## Table of crystals of four elements with density and mean nearest-neighbour distance

7 crystals of four elements, each with its density and mean nearest-neighbour distance. The numbers come from my PBE calculations in VASP.

```
crystal,density (g/cm³),mean nearest-neighbour distance (Å)
Ca2LiGaO4 (P4/mmm),3.7,2.0679
ScVSn2O6 (P4/mmm),5.6,2.0930
Zr3HfC2N2 (Imm2),8.4,2.3050
ZnCdSeS (P3m1),4.8,2.4866
ZnCdHgSe3 (Cm),6.1,2.5568
BaSrGe2S6 (P-6m2),4.0,2.6069
Cs4CdHgTe2 (R-3m),4.8,3.9475
```

The mean nearest-neighbour distance ranges from 2.0679 Å for Ca2LiGaO4 to 3.9475 Å for Cs4CdHgTe2. I find no clear relation between the density and the mean nearest-neighbour distance in this table. Not all of these crystals are known to be makeable. Some are only hypothetical, and calculations like these do not settle the question.